# Computed formation energy, mean nearest-neighbour distance and density for crystals of three elements

The table below collects the formation energy, mean nearest-neighbour distance and density for 17 crystals of three elements, computed with SevenNet-l3i5 in SevenNet 0.13.0. One column doesn't come from the calculations at all. The mean atomic mass follows directly from each formula.

```
crystal,structure,mean atomic mass (u),formation energy (eV/atom),mean nearest-neighbour distance (Å),density (g/cm³)
ScAuSn,half-Heusler,120,-0.757,2.824,8.6
AlInAu,half-Heusler,113,-0.272,2.770,8.6
SnPb3S4,Cmmm,109,-0.508,2.971,6.8
MnNiTe2,R-3m,92,-0.075,2.673,7.7
Ga2Co3Sn2,Cm,79,-0.166,2.487,8.1
WMoN2,Pmma,77,-0.332,2.188,12.5
VNi2Sn,Heusler,72,-0.136,2.618,8.6
ZrHf4O10,C2/m,64,-3.430,2.191,9.7
MnAgSi,half-Heusler,64,0.305,2.602,5.8
CuSnO3,R32,46,-1.068,2.053,6.5
NbAsO4,Cmmm,39,-1.770,2.030,5.2
VMnN2,R-3m,33,-0.693,2.055,6.4
CdAl2O4,spinel,33,-2.436,1.985,5.0
Sc3GaN4,P-6m2,33,-1.399,2.114,4.2
AlGaO3,R-3c,29,-2.328,1.859,5.1
NaTi2O4,spinel,26,-2.745,2.050,3.7
GeC3O8,C2,20,-1.009,1.414,3.5
```

Broadly, crystals with a higher density also have a higher mean atomic mass, though not every pair follows this. Take ZrHf4O10 and SnPb3S4, though. The density of ZrHf4O10 is higher, 9.7 g/cm³ to 6.8 g/cm³, but its mean atomic mass, at 64 u, is lower than the 109 u of SnPb3S4. Even with heavier atoms, SnPb3S4 comes out less dense than ZrHf4O10. Its atoms take up more room (26.6 Å³ against 11.0 Å³), and with density being mean atomic mass over volume per atom, that is what does it. If you put WMoN2 next to ScAuSn, you see the tendency fail again. The density of WMoN2 is higher (12.5 g/cm³ against 8.6 g/cm³), but its mean atomic mass (77 u) is lower than that of ScAuSn (120 u). Here ScAuSn has the heavier atoms, yet it is less dense than WMoN2. The reason is space: each atom of ScAuSn occupies 23.1 Å³, compared with 10.2 Å³ for WMoN2. Since density is mean atomic mass divided by volume per atom, that settles it. Nothing in the table has a density above that of WMoN2, 12.5 g/cm³, or below that of GeC3O8, 3.5 g/cm³.